**Values of maximum shift of a host atom and gap between filled and empty levels in point defects in crystals that contain zinc**

This table covers 14 point defects in crystals that contain zinc. Their maximum shift of a host atom and gap between filled and empty levels were obtained from calculations with PBE in GPAW.

| crystal | crystal structure | defect | max. shift of a host atom (Å) | gap between filled and empty levels (eV) |
|---|---|---|---|---|
| ZnSe | wurtzite | Se vacancy, cell of 35 atoms | 0.793 | 1.458 |
| Zn5TeC2 | P-62m | C vacancy, −2% biaxial strain in the (0001) plane, cell of 23 atoms | 0.306 | 0.000 |
| MgZnF4 | Cmmm | H interstitial, −2% biaxial strain in the (001) plane, cell of 25 atoms | 0.268 | 1.675 |
| Li2ZnCdP2 | R3m | Zn vacancy, cell of 23 atoms | 0.247 | 0.000 |
| ZnHgS2 | P3m1 | Zn-on-Hg antisite, cell of 36 atoms | 0.222 | 0.529 |
| Zn3SeS2 | Cm | Zn interstitial, +1.2% biaxial strain in the (11-20) plane, cell of 25 atoms | 0.213 | 0.047 |
| Zn3CdSe2S2 | P3m1 | Zn vacancy (next to 4 Se), cell of 31 atoms | 0.187 | 0.000 |
| ZnGeCl6 | – | Ge-on-Zn antisite, sheet, cell of 32 atoms | 0.179 | 1.588 |
| Zn2SeS | R3m | Zn interstitial, cell of 29 atoms | 0.161 | 0.710 |
| K4ZnP2 | R-3m | Zn vacancy, cell of 27 atoms | 0.147 | 0.000 |
| Zn4SO3 | P-43m | O vacancy, cell of 31 atoms | 0.136 | 0.885 |
| ZnTe | zinc blende | Zn interstitial, cell of 33 atoms | 0.088 | 0.347 |
| ZnGeP2 | I-42d | P-on-Ge antisite, cell of 32 atoms | 0.054 | 0.000 |
| Mg3ZnF8 | Pmmm | Zn-on-Mg antisite (site 2 of 3), cell of 36 atoms | 0.042 | 5.171 |

Across the table, the gap between filled and empty levels and the maximum shift of a host atom vary without a recognizable connection.